## On the elastic constant C33, transverse speed of sound and lattice parameter c of crystals with the wurtzite structure

Below are the elastic constant C33, transverse speed of sound and lattice parameter c of 12 crystals with the wurtzite structure. All values were calculated with PET-OMAD-S+D3(BJ) in UPET.

| crystal | C33 (GPa) | transverse speed of sound (km/s) | c (Å) |
|---|---|---|---|
| CdS | 97.99 | 1.735 | 6.66 |
| CdSe | 86.61 | 1.490 | 6.96 |
| ZnO | 221.01 | 2.494 | 5.19 |
| InSb | 77.15 | 1.752 | 7.49 |
| InAs | 105.88 | 2.035 | 6.99 |
| AlN | 370.43 | 5.991 | 4.95 |
| AlSb | 103.87 | 2.504 | 7.07 |
| InN | 220.36 | 2.626 | 5.68 |
| CdTe | 72.17 | 1.435 | 7.45 |
| InP | 130.18 | 2.483 | 6.75 |
| AlP | 165.56 | 4.093 | 6.29 |
| AlAs | 145.31 | 2.975 | 6.53 |

A higher transverse speed of sound tended to go with a higher elastic constant C33. A counterexample was AlAs compared with ZnO. Its transverse speed of sound of 2.975 km/s exceeded the 2.494 km/s of ZnO, but its elastic constant C33 of 145.31 GPa was lower than the 221.01 GPa of ZnO.